This table collects the band gaps of 12 crystals that contain hafnium. The values come from HSE06 calculations carried out in the unnamed plane-wave code. All structures had been relaxed with PBE before these calculations. Unlike the other columns, the mean atomic mass requires no calculation, only the formula.

| crystal | structure | band gap (eV) | mean atomic mass (u) |
|---|---|---|---|
| SrHfO3 | I4/mcm | 5.7 | 63 |
| Sr2HfSnO6 | I4/m | 5.5 | 57 |
| BaSr2Hf3O9 | P-3m1 | 5.2 | 66 |
| Zr4HfO10 | I4/m | 5.0 | 47 |
| HfTi2SnO8 | P2 | 4.7 | 43 |
| BaCaHfTiO6 | F-43m | 4.0 | 50 |
| HfPbO3 | cubic perovskite | 3.5 | 87 |
| HfSnO4 | R-3m | 3.4 | 60 |
| KScHf2O6 | P4/mmm | 3.1 | 54 |
| HfGe3O8 | Immm | 3.1 | 44 |
| Hf3Pb3N8 | Imm2 | 0.6 | 91 |
| HfVN2 | P-6m2 | 0.0 | 64 |

Knowing the band gap of a crystal in this table says little about its mean atomic mass.